For 6 crystals that contain lead, we calculated the formation energy and density of states near the Fermi level with PBEsol, using Quantum ESPRESSO 7.5, and collect the results here. Mean atomic mass is set by the formula alone and is not a calculated quantity.

```
crystal           mean atomic mass (u)  formation energy (eV/atom)  DOS within 0.2 eV of the Fermi level (states/eV per atom)
Si2Sn2Pb (R3m)                     100                      0.2483                                                       0.11
Ge4SnPb3 (P-43m)                   129                      0.2275                                                       0.14
Ge5Pb3 (R3m)                       123                      0.2031                                                       0.37
LiPb (Fd-3m)                       107                     -0.1690                                                       0.42
RePbO3 (P6_3mc)                     88                     -1.1528                                                       0.42
CdSiPbTe4 (R3m)                    123                     -0.0864                                                       0.54
```

Of all entries, CdSiPbTe4 has the highest density of states near the Fermi level, at 0.54 states/eV per atom, and Si2Sn2Pb the lowest, at 0.11 states/eV per atom. Crystals with a higher formation energy tend to have a lower density of states near the Fermi level. Despite a formation energy of -0.0864 eV/atom, higher than the -1.1528 eV/atom of RePbO3, CdSiPbTe4 has a density of states near the Fermi level of 0.54 states/eV per atom, which is higher than the 0.42 states/eV per atom of RePbO3.